Crystals of space group Amm2: densities

We begin with a table of 13 crystals of space group Amm2 and their densities. The values come from calculations with PET-OMat-S, carried out in UPET. Unlike the other columns, the mean atomic mass does not come from the calculations but from the formula of each crystal.

```
crystal	mean atomic mass (u)	density (g/cm³)
AlB3N4	14.4	3.4
Al4AsN3	28.1	3.5
VMnB2	31.9	6.1
Al12CuRu	34.9	3.6
YCoC2	43.0	5.9
WMoO6	47.0	5.4
FeCo9	58.6	9.0
Ba2HfTiO6	59.7	6.9
Zr3V2MoSi3	61.8	6.2
Hf3WO8	70.6	10.6
ZrHfAl2Ni2	73.5	7.7
NiCu2Ag3Sn2	93.4	9.3
TaW3Mo2	154.1	15.7
```

Crystals with a higher density tend to have a higher mean atomic mass as well. An exception is VMnB2. Its density (6.1 g/cm³) is higher than that of WMoO6 (5.4 g/cm³), while its mean atomic mass (31.9 u) is lower than that of WMoO6 (47.0 u). Density is the mean atomic mass divided by the volume per atom. The atoms of WMoO6 are heavier than those of VMnB2, but they also take up more room, 14.362 Å³ against 8.694 Å³, and this is why WMoO6 ends up less dense. The same kind of exception appears for FeCo9 and Zr3V2MoSi3. Although the density of FeCo9 (9.0 g/cm³) is higher than that of Zr3V2MoSi3 (6.2 g/cm³), the mean atomic mass of FeCo9 (58.6 u) is lower than that of Zr3V2MoSi3 (61.8 u). Zr3V2MoSi3 has heavier atoms than FeCo9, yet it is less dense. This follows from the room its atoms occupy, 16.639 Å³ per atom against 10.763 Å³, since density is the mean atomic mass divided by the volume per atom. If we take the 3 crystals that contain tungsten, their mean density is 10.6 g/cm³. For the remaining crystals it is 6.2 g/cm³.